Minimum direct gap and formation energy of crystals of space group Pmm2

Listed below are the minimum direct gap and formation energy of 8 crystals of space group Pmm2, as calculated using r2SCAN and the unnamed code.

| crystal | minimum direct gap (eV) | formation energy (eV/atom) |
|---|---|---|
| BaSrHf2O6 | 4.45 | -3.6351 |
| SrZr2PbO6 | 3.92 | -3.1321 |
| MgTi2PbO6 | 3.31 | -2.7742 |
| ScTaPb2O6 | 3.27 | -2.5767 |
| ZrHf2Pb3O9 | 3.09 | -2.7353 |
| MgZn5Te6 | 1.90 | -0.6381 |
| Zn3CdSe4 | 1.54 | -0.8155 |
| Ga3InSbP3 | 0.51 | -0.3530 |

For most of the crystals, a larger minimum direct gap goes together with a lower formation energy. An exception is ScTaPb2O6: its minimum direct gap (3.27 eV) is larger than that of ZrHf2Pb3O9 (3.09 eV), yet its formation energy (-2.5767 eV/atom) is higher than that of ZrHf2Pb3O9 (-2.7353 eV/atom). The mean formation energy is -2.9707 eV/atom for the 5 crystals that contain oxygen and -0.6022 eV/atom for the rest of the set.